For 14 crystals that contain silver, the formation energies were calculated with GPAW 26.7.0 at the PBEsol level. The results are given in the table. The mean atomic mass was determined from the formula of each crystal, not from the calculations.

\begin{tabular}{lrr}
\hline
crystal & mean atomic mass (u) & formation energy (eV/atom) \\
\hline
YAgW2O8 (C2/m) & 58 & -2.3047 \\
K2AgWF6 (Fm-3m) & 48 & -1.9105 \\
Nb2AgBiO6 (Pmm2) & 60 & -1.8785 \\
KTa2AgS6 (Cmmm) & 70 & -0.7332 \\
InAg5AsO6 (P312) & 63 & -0.6637 \\
NaAgO (half-Heusler) & 49 & -0.4786 \\
Ag2AuBr3 (Cmcm) & 109 & -0.2670 \\
ZrAg (P4/nmm) & 100 & -0.1628 \\
In4Ag6AuPd (Cm) & 117 & -0.1493 \\
In2Ag3Au3 (P-6m2) & 143 & -0.1268 \\
In5Ag2Au3 (Pm) & 138 & -0.1231 \\
Zn3CdCu4Ag4 (Pmm2) & 83 & 0.1438 \\
AgRu3Si2 (P6/mmm) & 78 & 0.1559 \\
Ag6CS (P-6m2) & 86 & 0.6714 \\
\hline
\end{tabular}

Among the crystals listed, the formation energy is highest for Ag6CS, at 0.6714 eV/atom, and lowest for YAgW2O8, at −2.3047 eV/atom. Crystals with a higher mean atomic mass tend to have a higher formation energy as well. Not every pair fits. For Ag2AuBr3 the mean atomic mass is 109 u and the formation energy is −0.2670 eV/atom. For AgRu3Si2 they are 78 u and 0.1559 eV/atom. The formation energy of Ag2AuBr3 is lower, although its mean atomic mass is higher. For In2Ag3Au3 relative to Ag6CS, too, the tendency is not observed. With 143 u against 86 u, the mean atomic mass of In2Ag3Au3 is higher, whereas its formation energy of −0.1268 eV/atom is lower than the value of 0.6714 eV/atom found for Ag6CS. A mean formation energy of −1.3314 eV/atom is obtained for the 4 crystals that contain oxygen, compared with −0.2502 eV/atom for the rest. Whether all of these crystals can be made is not shown by calculations of this kind, and some of them exist only on paper.